### Crystals that contain mercury: shear modulus and density of states near the Fermi level

Here is what I got for 9 crystals that contain mercury. The table lists their shear modulus and density of states near the Fermi level, all calculated with PBE in VASP 6.6.1.

| crystal | shear modulus (GPa) | DOS within 0.2 eV of the Fermi level (states/eV per atom) |
|---|---|---|
| MnHgS2 (P3m1) | 15 | 0.035 |
| Fe3HgC (Pm-3m) | 52 | 1.195 |
| HgRu3C (Pm-3m) | 105 | 1.267 |
| ZrCu2Hg (Heusler) | 48 | 0.347 |
| SrHgN (P4_2/mmc) | 20 | 0.303 |
| RbHgBr3 (cubic perovskite) | 8 | 0.144 |
| CsHgCl3 (cubic perovskite) | 10 | 0.081 |
| AuHg (NiAs type) | 10 | 0.240 |
| ScAuHg2 (Heusler) | 15 | 0.435 |

The shear modulus and the density of states near the Fermi level follow each other fairly well: a higher shear modulus mostly means a higher density of states near the Fermi level, with some exceptions. I'd point to MnHgS2 and RbHgBr3 as one exception. The shear modulus is 15 GPa for MnHgS2 and 8 GPa for RbHgBr3, while the density of states near the Fermi level is 0.035 states/eV per atom for MnHgS2 and 0.144 states/eV per atom for RbHgBr3, so the density of states near the Fermi level of MnHgS2 is lower despite its higher shear modulus.